The table below lists the mean nearest-neighbour distance and minimum direct gap of 7 crystals of two elements, calculated with r2SCAN in GPAW.

| crystal | mean nearest-neighbour distance (Å) | minimum direct gap (eV) |
|---|---|---|
| GaSb (wurtzite) | 2.6474 | 0.463 |
| Au2Se (Pn-3m) | 2.4054 | 2.011 |
| TiO2 (P4_2/nmc) | 1.8903 | 2.958 |
| GeO2 (rutile) | 1.8798 | 2.323 |
| SiC (P4_2/mnm) | 1.8620 | 3.301 |
| AlF3 (ReO3 type) | 1.8075 | 9.375 |
| BeH2 (rutile) | 1.5647 | 5.094 |

As a rule, though not without exceptions, a larger minimum direct gap goes together with a smaller mean nearest-neighbour distance in this table. An exception is TiO2: its minimum direct gap (2.958 eV) is larger than that of GeO2 (2.323 eV), yet its mean nearest-neighbour distance (1.8903 Å) is larger than that of GeO2 (1.8798 Å). BeH2 shows the smallest mean nearest-neighbour distance (1.5647 Å), and GaSb the largest (2.6474 Å).